**Crystals that contain tellurium: formation energy, maximum zone-centre phonon frequency without LO shift and minimum optical phonon frequency**

For 9 crystals that contain tellurium, formation energy, maximum zone-centre phonon frequency without LO shift and minimum optical phonon frequency were computed with UPET 0.3.1 at the PET-OMat-S level and are collected below.

```
crystal             formation energy (eV/atom)  max. phonon at Γ, no LO shift (cm⁻¹)  min. optical phonon at Γ (cm⁻¹)
CoCu2GeTe4 (I-42m)                     −0.0444                                215.78                               49
TiWSnTe6 (Cm)                          −0.2466                                257.37                               40
La2MgP2Te (P-6m2)                      −1.0718                                485.53                               33
Zn3Cd2Te2S3 (R3m)                      −0.5436                                304.89                               28
HgCdTe2 (P-4m2)                        −0.3066                                132.55                               26
Zn5HgTeSe5 (P3m1)                      −0.5586                                222.95                               23
Pb4TeSe2S (R3m)                        −0.5153                                187.13                               18
Hg3TeSe2 (P-3m1)                       −0.0199                                102.82                              −72
GeSnTeSe (P4/mmm)                      −0.1785                                 97.57                             −123
```

Formation energies range from −1.0718 eV/atom for La2MgP2Te to −0.0199 eV/atom for Hg3TeSe2. A higher formation energy mostly goes with a lower maximum zone-centre phonon frequency without LO shift, though not in every case. An exception is CoCu2GeTe4, whose formation energy of −0.0444 eV/atom exceeds that of HgCdTe2 (−0.3066 eV/atom), yet whose maximum zone-centre phonon frequency without LO shift (215.78 cm⁻¹) is higher than that of HgCdTe2 (132.55 cm⁻¹). The trend is also broken by TiWSnTe6, whose formation energy (−0.2466 eV/atom) is higher than that of Pb4TeSe2S (−0.5153 eV/atom) but whose maximum zone-centre phonon frequency without LO shift (257.37 cm⁻¹) is higher than the 187.13 cm⁻¹ found for Pb4TeSe2S.

Imaginary phonon frequencies appear in the table with a negative sign, and they mark the structure as not stable in this form.